## Maximum atomic spin moment, density of states near the Fermi level and surface energy of films that contain germanium

Below are 7 films that contain germanium. For each, maximum atomic spin moment, density of states near the Fermi level and surface energy were calculated with PBEsol, using CP2K.

```json
[
  {"crystal": "CoRuSiGe(100)", "crystal structure": "P2_1", "film": "9.3 Å", "max. spin moment of an atom (μB)": 0.00, "DOS within 0.2 eV of the Fermi level (states/eV per atom)": 0.6, "surface energy (J/m²)": 1.87},
  {"crystal": "CrGe(001)", "crystal structure": "P2_13", "film": "4.7 Å", "max. spin moment of an atom (μB)": 0.00, "DOS within 0.2 eV of the Fermi level (states/eV per atom)": 0.7, "surface energy (J/m²)": 1.34},
  {"crystal": "BaCo2Ge2(100)", "crystal structure": "I4/mmm", "film": "4.0 Å", "max. spin moment of an atom (μB)": 0.59, "DOS within 0.2 eV of the Fermi level (states/eV per atom)": 0.7, "surface energy (J/m²)": 1.27},
  {"crystal": "FeGe(10-10)", "crystal structure": "P6/mmm", "film": "7.1 Å", "max. spin moment of an atom (μB)": 2.31, "DOS within 0.2 eV of the Fermi level (states/eV per atom)": 0.8, "surface energy (J/m²)": 1.63},
  {"crystal": "MnAlGe(100)", "crystal structure": "P4/nmm", "film": "7.7 Å", "max. spin moment of an atom (μB)": 3.14, "DOS within 0.2 eV of the Fermi level (states/eV per atom)": 0.6, "surface energy (J/m²)": 1.56},
  {"crystal": "MgMnGe(100)", "crystal structure": "P4/nmm", "film": "9.6 Å", "max. spin moment of an atom (μB)": 3.30, "DOS within 0.2 eV of the Fermi level (states/eV per atom)": 0.7, "surface energy (J/m²)": 1.43},
  {"crystal": "Mn2IrGe(110)", "crystal structure": "F-43m", "film": "4.1 Å", "max. spin moment of an atom (μB)": 4.18, "DOS within 0.2 eV of the Fermi level (states/eV per atom)": 0.6, "surface energy (J/m²)": 1.71}
]
```

The crystals that contain manganese number 3. Their maximum atomic spin moment is 3.54 μB on average, against 0.72 μB for the others. In this table, the maximum atomic spin moment does not follow the density of states near the Fermi level in any clear way.